## A survey of Fermi velocity, Young's modulus and elastic constant C11 in crystals that contain lanthanum

Listed below are 6 crystals that contain lanthanum together with their Fermi velocity, Young's modulus and elastic constant C11, as calculated with PBE in CP2K.

```
crystal,structure,mean Fermi velocity (×10⁵ m/s),Young's modulus (GPa),C11 (GPa)
LaS,rock salt,8.31,96.75,195.2
LaC2,I4/mmm,8.22,88.94,134.6
LaBi,rock salt,6.22,69.06,119.0
LaYMgOs,F-43m,4.56,50.23,104.1
LaH2,fluorite,5.45,87.20,94.6
La3Sn,Cu3Au type,3.56,55.54,62.1
```

On the whole, the Fermi velocity is higher in crystals whose elastic constant C11 is higher, although not in every case. One exception is LaYMgOs: its elastic constant C11 of 104.1 GPa is higher than that of LaH2 (94.6 GPa), but its Fermi velocity, 4.56 ×10⁵ m/s, is lower than the 5.45 ×10⁵ m/s of LaH2. In this set, no crystal exceeds LaS in Fermi velocity (8.31 ×10⁵ m/s), and none falls below La3Sn (3.56 ×10⁵ m/s).